### Table of density of states near the Fermi level, distance to the site's neighbours and change in volume per atom for point defects in crystals that contain sulfur

This table holds 8 point defects in crystals that contain sulfur. Its columns give the density of states near the Fermi level, distance to the site's neighbours and change in volume per atom. All values came from PBEsol calculations in VASP 6.6.1.

| crystal | crystal structure | defect | DOS within 0.4 eV of the Fermi level (states/eV per atom) | mean distance to neighbours (Å) | change in volume (%) |
|---|---|---|---|---|---|
| CuS | P6_3/mmc | 5.56% N | 0.329 | 1.90 | -2.8 |
| ReMoTe2S2 | Imm2 | N-doped, cell of 24 atoms | 0.426 | 1.98 | -0.6 |
| Co2NiS4 | spinel | 6.25% P | 0.538 | 2.21 | -0.1 |
| Ti2CuS4 | spinel | Al-doped, cell of 28 atoms | 0.542 | 2.25 | 1.1 |
| Cr2CuS4 | spinel | Al-doped, cell of 28 atoms | 0.309 | 2.26 | 2.2 |
| NiS2 | Pa-3 | 12.5% Se | 0.707 | 2.35 | 2.5 |
| NaCu4S4 | P-3m1 | 6.25% Cl | 0.359 | 2.50 | 1.2 |
| ScVSi2S2 | P4mm | Al-doped, cell of 24 atoms | 0.452 | 2.63 | 1.1 |

Of all the crystals, NiS2 with 12.5% Se reached the largest change in volume per atom: 2.5 %. CuS with 5.56% N had the smallest change in volume per atom: -2.8 %. A larger distance to the site's neighbours generally went with a larger change in volume per atom. This was a tendency, not a strict rule. An exception appeared with Al-doped ScVSi2S2. Its distance to the site's neighbours of 2.63 Å exceeded the 2.26 Å of Al-doped Cr2CuS4. Its change in volume per atom of 1.1 % was nonetheless smaller than that of Al-doped Cr2CuS4, which was 2.2 %.